**Films that contain indium and their calculated ionisation energy and band gap**

For 12 films that contain indium, the ionisation energy and band gap listed in the table are results of calculations carried out with SIESTA 5.4.2 at the RPBE level. All crystals were first relaxed at the PBEsol level, and these structures were then used throughout.

```
crystal,crystal structure,film,ionisation energy (eV),band gap (eV)
YSc2InN4(100),I4/mmm,4.6 Å,3.07,1.4
Y2AlInN4(11-20),P3m1,9.0 Å,3.33,1.2
ScInN2(010),Pna2_1,3.5 Å,4.13,2.0
ScGaInN3(11-20),P3m1,9.5 Å,4.14,0.2
InCu3O2(0001),R-3m,6.5 Å,4.58,1.0
AlIn2Cu3O6(100),C2/m,15.2 Å,4.72,0.5
GaInAs2(11-20),R3m,6.2 Å,4.75,0.4
In4AsP2N(11-20),R3m,6.1 Å,4.76,0.6
GaInN2(11-20),P3m1,10.1 Å,5.08,0.9
AlInSbP(11-20),R3m,4.2 Å,5.12,1.8
AlIn3P4(11-20),P3m1,6.1 Å,5.31,1.3
AlInO3(010),Cc,12.1 Å,6.37,2.2
```

ScGaInN3(11-20) has the smallest band gap in the table, 0.2 eV, whereas that of AlInO3(010), 2.2 eV, is the largest. The band gaps do not follow the ionisation energies in any recognisable way across these crystals.

With almost matching ionisation energies of 5.08 eV and 5.12 eV, GaInN2(11-20) and AlInSbP(11-20) nonetheless differ distinctly in band gap (0.9 eV versus 1.8 eV). Those 3 crystals in the table that contain gallium show a mean band gap of 0.5 eV, the rest one of 1.3 eV.